### Poisson's ratio, bulk modulus and volume per atom of crystals that contain silicon

The table below lists the Poisson's ratio, bulk modulus and volume per atom of 9 crystals that contain silicon, all calculated with PET-OMat-S in UPET 0.3.1.

| crystal | structure | Poisson's ratio | bulk modulus (GPa) | volume per atom (Å³) |
|---|---|---|---|---|
| Mn2ReSi | Heusler | 0.3576 | 272.33 | 11.92 |
| Ni6SiGe2 | P-6 | 0.3369 | 174.81 | 11.68 |
| CoPtSiGe | P4mm | 0.3556 | 173.63 | 13.90 |
| NiPdSi2 | P2_1 | 0.4328 | 156.89 | 13.02 |
| Pt2SiGe | Pmma | 0.3630 | 155.51 | 15.75 |
| Pt2SiGe | P4mm | 0.3669 | 155.11 | 15.76 |
| ZrPdSi2 | P4/mmm | 0.4063 | 134.69 | 15.85 |
| NbPdSi2 | Pmma | 0.3174 | 133.57 | 15.30 |
| SrSi2 | P4_332 | 0.2812 | 58.52 | 23.53 |

We looked for a link between the bulk modulus and the Poisson's ratio, but in this table there is no clear one. On average, the Poisson's ratio is 0.3855 for the 3 crystals that contain palladium and 0.3435 for the rest.